We calculate the density of states near the Fermi level, degree of spin polarisation near the Fermi level and maximum atomic spin moment of 15 crystals that contain nickel. We use PBEsol and run the calculations in Quantum ESPRESSO. The table below shows the results. Not every crystal here is known to be makeable. These calculations do not settle that, and some crystals exist only on paper.

| crystal | structure | DOS within 0.2 eV of the Fermi level (states/eV per atom) | degree of spin polarisation (%) | max. spin moment of an atom (μB) |
|---|---|---|---|---|
| Fe3Ni3Pt2 | Pmmm | 0.7 | 43 | 2.9 |
| MnCo2Ni4Pt | Pmm2 | 1.4 | 33 | 2.8 |
| Fe2NiPt | Cmmm | 0.6 | 42 | 2.7 |
| FeCoNi | Imm2 | 1.1 | 71 | 2.6 |
| FeNi | Pmmn | 0.9 | 57 | 2.5 |
| CoNi2Pt3 | P4/mmm | 1.3 | 56 | 2.0 |
| CoNi2Pd2 | I4mm | 1.3 | 73 | 1.9 |
| CoNi6Pt | Fm-3m | 1.5 | 78 | 1.9 |
| AlCoNi6 | P4/mmm | 1.1 | 62 | 1.9 |
| CoNiCu | Imm2 | 1.1 | 73 | 1.7 |
| Ni3Pt | Pmmm | 1.6 | 71 | 0.7 |
| Co4NiRuGe4 | P4/mmm | 0.9 | 36 | 0.6 |
| Ni3Au | Imm2 | 1.7 | 77 | 0.6 |
| NiO | P6_3/mmc | 1.0 | 17 | 0.3 |
| Al4CoNi2Ru | Pmmm | 0.4 | 4 | 0.2 |

As a rule, a higher density of states near the Fermi level comes with a higher degree of spin polarisation near the Fermi level. The rule is a tendency, not a law. FeNi has a density of states near the Fermi level of 0.9 states/eV per atom and a degree of spin polarisation near the Fermi level of 57 %. MnCo2Ni4Pt has a higher density of states near the Fermi level, 1.4 states/eV per atom. Its degree of spin polarisation near the Fermi level, 33 %, is nonetheless lower. This pair goes against the trend.